### Crystals of space group C2/m: calculated longitudinal speed of sound and mean nearest-neighbour distance

Gathered in the table are 10 crystals of space group C2/m, together with their longitudinal speed of sound and mean nearest-neighbour distance as calculated with UPET 0.3.1 using PET-OMat-S.

```json
[
  {"crystal": "CaZrAl8", "longitudinal speed of sound (km/s)": 6.0, "mean nearest-neighbour distance (Å)": 2.748},
  {"crystal": "Si5Pb", "longitudinal speed of sound (km/s)": 5.4, "mean nearest-neighbour distance (Å)": 2.406},
  {"crystal": "Y2Al4GaInN8", "longitudinal speed of sound (km/s)": 7.7, "mean nearest-neighbour distance (Å)": 2.121},
  {"crystal": "YAlIn2N4", "longitudinal speed of sound (km/s)": 6.4, "mean nearest-neighbour distance (Å)": 2.228},
  {"crystal": "CdPbS2", "longitudinal speed of sound (km/s)": 3.7, "mean nearest-neighbour distance (Å)": 2.734},
  {"crystal": "SiGe", "longitudinal speed of sound (km/s)": 6.1, "mean nearest-neighbour distance (Å)": 2.396},
  {"crystal": "Al2GaTe3", "longitudinal speed of sound (km/s)": 3.8, "mean nearest-neighbour distance (Å)": 2.866},
  {"crystal": "Hf2TaNb2C5", "longitudinal speed of sound (km/s)": 6.8, "mean nearest-neighbour distance (Å)": 2.259},
  {"crystal": "Ta6CN2", "longitudinal speed of sound (km/s)": 5.1, "mean nearest-neighbour distance (Å)": 2.185},
  {"crystal": "Na2In3AgS6", "longitudinal speed of sound (km/s)": 4.2, "mean nearest-neighbour distance (Å)": 2.701}
]
```

The data suggest that the mean nearest-neighbour distance is generally smaller in crystals whose longitudinal speed of sound is higher. One departure from the trend concerns SiGe and Ta6CN2. Although the longitudinal speed of sound of SiGe is higher, at 6.1 km/s compared with 5.1 km/s, its mean nearest-neighbour distance is larger, 2.396 Å against 2.185 Å.